These 7 crystals with the Heusler structure that contain antimony are listed with their minimum direct gap and lattice parameter a, which we calculated with r2SCAN in VASP. The mean atomic mass column comes from the formula alone, not from the calculations.

```
crystal  minimum direct gap (eV)  mean atomic mass (u)  a (Å)
Ba2AuSb                    1.240                 148.3   8.27
Sr2AuSb                    1.051                 123.5   7.89
Ca2AuSb                    0.515                  99.7   7.50
CsK2Sb                     1.574                  83.2   8.65
KNa2Sb                     1.411                  51.7   7.74
KLi2Sb                     2.192                  43.7   7.20
NaLi2Sb                    2.446                  39.7   6.80
```

Crystals with a larger lattice parameter a tend to have a higher mean atomic mass as well, though not in every case. Take CsK2Sb and Sr2AuSb: the lattice parameter a is larger for CsK2Sb (8.65 Å against 7.89 Å), but the mean atomic mass is lower (83.2 u against 123.5 u). Down one group, Ca2AuSb 7.50 Å, Sr2AuSb 7.89 Å, Ba2AuSb 8.27 Å, the lattice parameter a increases each time.